# Crystals of space group P-6m2 that contain silver and their calculated mean nearest-neighbour distance and density of states near the Fermi level

Let's start with the table. It holds the mean nearest-neighbour distance and density of states near the Fermi level of 13 crystals of space group P-6m2 that contain silver, all computed with PBE in VASP.

```
crystal     mean nearest-neighbour distance (Å)  DOS within 0.2 eV of the Fermi level (states/eV per atom)
Ni2Cu3Ag3                                  2.47                                                       0.51
In2NiCu2Ag                                 2.62                                                       0.33
Ag6AsP                                     2.65                                                       0.22
InNi3AgBi                                  2.66                                                       0.58
In2Cu2AgAu                                 2.71                                                       0.23
AgAu4Sn                                    2.79                                                       0.23
CuAg2Sn                                    2.79                                                       0.33
AgAu4Sb                                    2.80                                                       0.32
Ag2Hg                                      2.84                                                       0.31
GaAg2Sn                                    2.85                                                       0.38
AgAu2Pd                                    2.87                                                       0.40
GaAg6Sb                                    2.95                                                       0.27
InAg2Sn                                    2.99                                                       0.40
```

In this table there is no clear connection between the mean nearest-neighbour distance and the density of states near the Fermi level. The density of states near the Fermi level is highest for InNi3AgBi (0.58 states/eV per atom) and lowest for Ag6AsP (0.22 states/eV per atom).

Whether all of these crystals can be made is not something these calculations show. Some exist only on paper.